# Young's modulus and elastic constant C33 of crystals of space group P4mm that contain ruthenium

Listed below are 9 crystals of space group P4mm that contain ruthenium with their Young's modulus and elastic constant C33, as computed with PET-OMat-S in UPET 0.3.1.

```
crystal       Young's modulus (GPa)  C33 (GPa)
TaAlNiRu                     161.04        233
Ta3Nb4Ru7                    182.57        298
TiTaCoRu                     198.84        282
TaAlRhRu                     192.75        266
NbCuRhRu                     191.77        346
Al7Ni2Cu3Ru2                 181.53        215
AlCoCuRu                     172.85        230
Ti3Al3RhRu5                  257.85        353
TiTaRhRu                     191.15        323
```

The Young's modulus is highest for Ti3Al3RhRu5, at 257.85 GPa, and lowest for TaAlNiRu, at 161.04 GPa. Where the elastic constant C33 is higher, the Young's modulus is mostly higher too.

TaAlNiRu departs from this tendency: its elastic constant C33 is higher than that of Al7Ni2Cu3Ru2 (233 GPa against 215 GPa), yet its Young's modulus is lower (161.04 GPa against 181.53 GPa). Among the crystals, the 3 that contain titanium average 215.95 GPa in Young's modulus, against 180.42 GPa for the remainder.